Change in volume per atom and distance to the site's neighbours across a set of point defects in crystals that contain nickel

The entries of the following table give the change in volume per atom and distance to the site's neighbours of 6 point defects in crystals that contain nickel, as computed with MACE-MPA-0+D3(BJ) in MACE 0.3.16.

<table>
<tr><th>crystal</th><th>crystal structure</th><th>defect</th><th>change in volume (%)</th><th>mean distance to neighbours (Å)</th></tr>
<tr><td>NiBr2</td><td>R-3m</td><td>25% In</td><td>7.2</td><td>2.691</td></tr>
<tr><td>Y2NiPdBi2</td><td>R3m</td><td>Cu-doped, cell of 24 atoms</td><td>0.4</td><td>2.843</td></tr>
<tr><td>ZrNiSn</td><td>half-Heusler</td><td>25% Cu</td><td>0.4</td><td>2.653</td></tr>
<tr><td>TiNiSn</td><td>I-4m2</td><td>Cu-doped, +0.75% biaxial strain in the (001) plane, cell of 24 atoms</td><td>0.3</td><td>2.595</td></tr>
<tr><td>NiSnF6</td><td>R-3</td><td>In-doped, cell of 32 atoms</td><td>−0.6</td><td>2.094</td></tr>
<tr><td>Rb2NiTe2</td><td>Immm</td><td>P-doped, cell of 35 atoms</td><td>−1.4</td><td>2.219</td></tr>
</table>

On the whole, the change in volume per atom follows the distance to the site's neighbours, with crystals of larger distance to the site's neighbours mostly showing a larger change in volume per atom. The trend does not hold for every pair. For Cu-doped Y2NiPdBi2 the distance to the site's neighbours is 2.843 Å, larger than the 2.691 Å of NiBr2 with 25% In, but the change in volume per atom of Cu-doped Y2NiPdBi2 is 0.4 %, which is smaller than the 7.2 % found for NiBr2 with 25% In.